This table lists the distance to the site's neighbours and density of states near the Fermi level of 10 point defects in crystals that contain tantalum, which I calculated with r2SCAN in VASP 6.6.1.

| crystal | crystal structure | defect | mean distance to neighbours (Å) | DOS within 0.4 eV of the Fermi level (states/eV per atom) |
|---|---|---|---|---|
| Hf2Ta3C5 | R-3m | 6.67% O | 2.383 | 0.233 |
| HfTaC2 | Cm | 16.7% N | 2.281 | 0.263 |
| HfTa2C3 | P2/m | 12.5% Nb | 2.272 | 0.276 |
| Zr2TaC2N | I4/mmm | W-doped, cell of 30 atoms | 2.243 | 0.282 |
| TaNb2CN2 | P3m1 | Mo-doped, cell of 24 atoms | 2.203 | 0.295 |
| TaNb2C3 | P-3m1 | Ti-doped, cell of 24 atoms | 2.216 | 0.333 |
| Ta3Cr3W2N4 | P4mm | 25% C | 2.194 | 0.346 |
| TiTa3Al2C2 | P3m1 | Ge-doped, cell of 32 atoms | 2.375 | 0.355 |
| TaCo3 | Cu3Au type | W-doped, cell of 32 atoms | 2.517 | 0.803 |
| Ta2W | P4/mmm | Hf-doped, cell of 24 atoms | 2.914 | 0.896 |

The distance to the site's neighbours ranges from 2.194 Å for Ta3Cr3W2N4 with 25% C up to 2.914 Å for Hf-doped Ta2W. The distance to the site's neighbours and the density of states near the Fermi level appear unrelated in this set of crystals. For the 7 crystals that contain carbon, the distance to the site's neighbours averages 2.282 Å, against 2.542 Å for the remaining ones.